Computed data for sheets that contain magnesium: effective electron mass and energy above the bulk

The table lists the calculated effective electron mass and energy above the bulk of 7 sheets that contain magnesium, obtained with rev-vdW-DF2 in VASP 6.6.1.

<table>
<tr><th>crystal</th><th>form</th><th>electron mass (mₑ)</th><th>energy above the bulk (J/m²)</th></tr>
<tr><td>MgPbO2</td><td>4 layers</td><td>0.377</td><td>0.2</td></tr>
<tr><td>MgCl2</td><td>3 layers</td><td>0.365</td><td>0.2</td></tr>
<tr><td>MgZnI4</td><td>single layer</td><td>0.393</td><td>0.2</td></tr>
<tr><td>MgSnP2S6</td><td>single layer</td><td>0.710</td><td>0.3</td></tr>
<tr><td>MgSi2GeO6</td><td>single layer</td><td>1.121</td><td>0.3</td></tr>
<tr><td>MgSnO2</td><td>3 layers</td><td>0.531</td><td>0.4</td></tr>
<tr><td>MgH2O2</td><td>3 layers</td><td>0.844</td><td>0.5</td></tr>
</table>

In the table, the largest effective electron mass belongs to MgSi2GeO6 (1.121 mₑ) and the smallest effective electron mass to MgCl2 (0.365 mₑ). A higher energy above the bulk mostly goes with a larger effective electron mass. MgSnO2 runs against this tendency: its energy above the bulk is higher than that of MgSi2GeO6 (0.4 J/m² vs. 0.3 J/m²), but its effective electron mass is smaller (0.531 mₑ vs. 1.121 mₑ).